Surface energy, mean nearest-neighbour distance, band gap and electron affinity for films with (10-10) faces, as calculated

Here we collect 6 films with (10-10) faces together with their surface energy, mean nearest-neighbour distance, band gap and electron affinity. Every value was calculated with LDA, using CP2K 2026.2.

| crystal | crystal structure | film | surface energy (J/m²) | mean nearest-neighbour distance (Å) | band gap (eV) | electron affinity (eV) |
|---|---|---|---|---|---|---|
| SiC(10-10) | NiAs type | 4.9 Å | 3.2 | 1.943 | 0.00 | 5.913 |
| Cs2ZrF6(10-10) | P-3m1 | 5.4 Å | 0.3 | 2.206 | 6.55 | 0.794 |
| Pb4SeS3(10-10) | R-3m | 3.6 Å | 0.6 | 2.622 | 0.58 | 4.176 |
| AlP(10-10) | wurtzite | 16.7 Å | 1.0 | 2.321 | 1.73 | 4.058 |
| Si5SnC6(10-10) | P31m | 9.5 Å | 2.8 | 1.832 | 1.72 | 4.165 |
| CdS(10-10) | NiAs type | 13.2 Å | 0.7 | 2.668 | 0.54 | 5.371 |

In this table the ranking by electron affinity is exactly the ranking by band gap read backwards.